Sheets that contain silicon: mean nearest-neighbour distance, minimum direct gap, ionisation energy and electron affinity

For 9 sheets that contain silicon, the table gives the mean nearest-neighbour distance, minimum direct gap, ionisation energy and electron affinity as HSE06+D3 calculations in VASP yield them.

| crystal | form | mean nearest-neighbour distance (Å) | minimum direct gap (eV) | ionisation energy (eV) | electron affinity (eV) |
|---|---|---|---|---|---|
| SiSbTe3 | single layer | 2.5834 | 1.9 | 5.270 | 3.7 |
| SiS | 4 layers | 2.1439 | 0.9 | 5.370 | 4.5 |
| SiTe2 | single layer | 2.5086 | 2.2 | 5.605 | 3.4 |
| InSiTe3 | single layer | 2.5622 | 1.5 | 5.680 | 4.2 |
| SiBiTe3 | single layer | 2.5988 | 2.3 | 5.704 | 3.7 |
| ScSiTe3 | 2 layers | 2.5515 | 1.7 | 5.821 | 4.5 |
| YSiTe3 | single layer | 2.5886 | 1.8 | 6.175 | 4.5 |
| SiS2 | parallel, S over a deeper S | 2.2887 | 2.9 | 7.016 | 4.7 |
| Al2Si4O11 | 2 layers | 1.6260 | 6.2 | 8.133 | 1.9 |

Knowing the ionisation energy of a crystal here tells little about its mean nearest-neighbour distance.